The following table contains calculated density, Young's modulus and maximum zone-centre phonon frequency without LO shift for 14 crystals that contain tin. The calculations were done with PET-MAD-S 1.6 in UPET 0.3.1.

| crystal | density (g/cm³) | Young's modulus (GPa) | max. phonon at Γ, no LO shift (cm⁻¹) |
|---|---|---|---|
| Si8GeSnC10 (R3m) | 4.02 | 372.74 | 924.7 |
| Ge5SnN8 (I-4) | 5.93 | 241.17 | 849.4 |
| Si2Sn3C3 (Pm) | 5.53 | 167.04 | 845.1 |
| Ge3Sn3N8 (Imm2) | 7.03 | 301.69 | 844.9 |
| GeSn2C (Pmn2_1) | 6.22 | 113.15 | 557.8 |
| Ge4Sn2Pb3C (R3m) | 6.84 | 60.15 | 537.9 |
| Si7Ge2Sn7 (P3m1) | 4.57 | 73.31 | 458.9 |
| Si3Ge4Sn3 (R3m) | 4.77 | 81.93 | 418.6 |
| Cu3AuSn4 (C2/m) | 9.06 | 75.20 | 220.7 |
| CuAuSn2 (Pnnm) | 9.91 | 64.47 | 213.3 |
| Na2AuSn (F-43m) | 7.12 | 49.98 | 207.2 |
| CuAuSn2 (P-3m1) | 9.98 | 74.86 | 204.1 |
| CuAuSnSb (P3m1) | 9.87 | 77.93 | 195.5 |
| CuAu3Sn4 (P2/m) | 10.70 | 60.96 | 190.9 |

The maximum zone-centre phonon frequency without LO shift ranges from 190.9 cm⁻¹ for CuAu3Sn4 to 924.7 cm⁻¹ for Si8GeSnC10. The maximum zone-centre phonon frequency without LO shift and the density mostly move in opposite directions in this table: a higher maximum zone-centre phonon frequency without LO shift usually goes with a lower density. The tendency does not hold for Ge3Sn3N8 and Si3Ge4Sn3. The maximum zone-centre phonon frequency without LO shift of Ge3Sn3N8 is higher (844.9 cm⁻¹, against 418.6 cm⁻¹ for Si3Ge4Sn3). Its density is higher (7.03 g/cm³, against 4.77 g/cm³). I also find the tendency broken for Ge5SnN8 and Si7Ge2Sn7. Here Ge5SnN8 has a maximum zone-centre phonon frequency without LO shift of 849.4 cm⁻¹ and Si7Ge2Sn7 one of 458.9 cm⁻¹, so the maximum zone-centre phonon frequency without LO shift of Ge5SnN8 is higher, but the density of Ge5SnN8 is higher, at 5.93 g/cm³ against 4.57 g/cm³. A similar maximum zone-centre phonon frequency without LO shift does not imply a similar density, as Na2AuSn and CuAuSn2 (P-3m1) show: their maximum zone-centre phonon frequencies without LO shift are 207.2 cm⁻¹ and 204.1 cm⁻¹, their densities 7.12 g/cm³ and 9.98 g/cm³.

Whether all of these crystals can be prepared is not something these calculations show. Several exist only as hypothetical structures.